# Electron affinity, ionisation energy and band gap computed for films that contain arsenic

Calculations with HSE06 in VASP give the electron affinity, ionisation energy and band gap of the 10 films that contain arsenic shown in the table. The geometries used here come from an earlier relaxation with PBEsol.

```
crystal           crystal structure                     film  electron affinity (eV)  ionisation energy (eV)  band gap (eV)
GaIn2As2P(11-20)               P3m1                    4.2 Å                   3.319                    5.63           2.31
LiBeAs(100)                  P4/nmm                   14.9 Å                   2.648                    4.53           1.88
In3As2P(100)                   Imm2                    8.5 Å                   3.696                    5.40           1.71
In4AsP3(11-20)                    –  10 Å, As at the surface                   3.924                    5.51           1.59
In3SbAsP(11-20)                P3m1                    8.7 Å                   3.696                    5.24           1.55
Al2SbAs(11-20)                  R3m                    8.4 Å                   4.018                    5.48           1.46
Al4AsP3(010)                     Cm                    5.9 Å                   5.006                    6.00           0.99
RhAsTe(001)                   P2_13                   12.3 Å                   4.552                    5.12           0.57
AlIn2SbAs2(010)                Imm2                    6.5 Å                   4.570                    5.03           0.46
TaNbAs2(010)                   Imm2                    3.4 Å                   4.838                    5.14           0.30
```

Crystals with a larger electron affinity tend to have a smaller band gap. Compare Al4AsP3(010) and AlIn2SbAs2(010): the electron affinity is 5.006 eV for Al4AsP3(010) and 4.570 eV for AlIn2SbAs2(010), so Al4AsP3(010) has the larger electron affinity. Its band gap, however, is larger: 0.99 eV against 0.46 eV.